The minimum direct gaps of crystals of space group P4/mmm

For 10 crystals of space group P4/mmm, the table gives the minimum direct gaps as calculated with MS2. The calculations were run in GPAW. Before these calculations, the structures had been relaxed with a different method, PBEsol. Unlike the other columns, the mean atomic mass needs no calculation, since it is fixed by the formula alone.

| crystal | mean atomic mass (u) | minimum direct gap (eV) |
|---|---|---|
| KScTi2O6 | 27.58 | 2.4 |
| KLaTi2O6 | 36.97 | 2.5 |
| YScN2 | 40.47 | 0.3 |
| TiGe2SnO6 | 40.78 | 2.1 |
| Sr2TiSnO6 | 43.78 | 2.8 |
| LiAgCl2 | 46.43 | 4.1 |
| ScInN2 | 46.95 | 1.2 |
| BaSrZr2O6 | 50.34 | 3.9 |
| Rb2ClF | 56.35 | 5.3 |
| LaSc2S4I | 60.50 | 1.0 |

There is no clear connection here between the mean atomic mass and the minimum direct gap. Although LiAgCl2 and ScInN2 are close in mean atomic mass (46.43 u and 46.95 u), their minimum direct gap is clearly not the same, at 4.1 eV for LiAgCl2 and 1.2 eV for ScInN2. Among the crystals, 4 contain scandium. Their mean minimum direct gap is 1.2 eV, compared with 3.4 eV for the remaining ones.